The band gaps shown below were not measured but calculated, with LAK in VASP, for 11 crystals that contain gallium. The geometry of each crystal was taken from a previous relaxation, which used PBE as its method. The mean atomic mass is listed only for comparison, since it can be found from the formula without any calculation.

```
crystal,structure,mean atomic mass (u),band gap (eV)
AlGa2N3,P3m1,34.7,3.0
AlGaIn2O6,Cm,42.2,2.4
Ga2InP3,Imm2,57.9,2.0
Sc2Ga2InN5,R-3m,41.4,1.7
AlGaIn2N4,Ama2,47.8,1.4
AlGaCu2Se4,I-4,67.5,1.1
Ga2In2As3P,Pmm2,78.1,0.7
Ga2In3As5,I-4m2,85.9,0.4
Al3GaSb2P2,R3m,57.0,0.2
GaIn4Sb5,R3m,113.8,0.0
Y2GaIn2As,Amm2,92.0,0.0
```

The band gap and the mean atomic mass generally move in opposite directions here: where the band gap is larger, the mean atomic mass is usually lower. The comparison of Ga2InP3 with AlGaIn2N4 goes against the trend. Although Ga2InP3 has the larger band gap of the two, 2.0 eV rather than 1.4 eV, its mean atomic mass is higher: 57.9 u against 47.8 u. The mean band gap is 2.0 eV for the 3 crystals that contain nitrogen and 0.8 eV for the crystals that remain.

We should add that calculations alone do not show whether all of these crystals can be made. Several of them are so far purely theoretical.